The following 14 point defects in crystals that contain yttrium are listed with their maximum gap near the Fermi level and defect formation energy, as calculated with PBEsol in the program Quantum ESPRESSO 7.5.

<table>
<tr><th>crystal</th><th>crystal structure</th><th>defect</th><th>max. gap near the Fermi level (eV)</th><th>defect formation energy (eV)</th></tr>
<tr><td>YScO3</td><td>R3c</td><td>Y-on-Sc antisite, cell of 30 atoms</td><td>4.5</td><td>0.40</td></tr>
<tr><td>YSc2Al3N6</td><td>C2/m</td><td>Y-on-Sc antisite, cell of 36 atoms</td><td>0.9</td><td>1.16</td></tr>
<tr><td>YScInN3</td><td>Imm2</td><td>H interstitial, cell of 31 atoms</td><td>1.2</td><td>1.20</td></tr>
<tr><td>YNbO4</td><td>P2/c</td><td>H interstitial, cell of 25 atoms</td><td>3.3</td><td>1.60</td></tr>
<tr><td>YScNb2O8</td><td>P2</td><td>Y-on-Nb antisite (6-fold site), cell of 24 atoms</td><td>2.6</td><td>3.08</td></tr>
<tr><td>YAlO3</td><td>Imma</td><td>Al-on-Y antisite, cell of 40 atoms</td><td>4.3</td><td>3.65</td></tr>
<tr><td>Y2ScInN4</td><td>C2/m</td><td>Cu interstitial, cell of 33 atoms</td><td>0.9</td><td>3.66</td></tr>
<tr><td>YSc2AlN4</td><td>R3m</td><td>N vacancy (next to 3 Sc and 3 Y), cell of 31 atoms</td><td>0.3</td><td>3.86</td></tr>
<tr><td>Y3Sc2GaN6</td><td>P3m1</td><td>Ga-on-Sc antisite (site 1 of 2), cell of 36 atoms</td><td>0.4</td><td>4.30</td></tr>
<tr><td>YAl2N3</td><td>Cmc2_1</td><td>N vacancy (3-fold site), cell of 35 atoms</td><td>1.6</td><td>4.64</td></tr>
<tr><td>LaYHf2O7</td><td>Imma</td><td>O vacancy (site 3 of 4), cell of 43 atoms</td><td>2.3</td><td>5.65</td></tr>
<tr><td>Y2TaNbO8</td><td>C2</td><td>O vacancy (site 3 of 4), cell of 23 atoms</td><td>2.7</td><td>6.44</td></tr>
<tr><td>LaYAl2O6</td><td>R32</td><td>Y vacancy, cell of 39 atoms</td><td>4.6</td><td>12.16</td></tr>
<tr><td>YTaO4</td><td>P2/c</td><td>Y vacancy, cell of 23 atoms</td><td>3.3</td><td>14.89</td></tr>
</table>

Among these crystals, the defect formation energy is highest for the Y vacancy in YTaO4 and lowest for the Y-on-Sc antisite in YScO3, at 14.89 eV and 0.40 eV respectively. No consistent pattern links the maximum gap near the Fermi level to the defect formation energy in these data. These are neutral defects, and the stated energies correspond to exchanging atoms with the pure elements.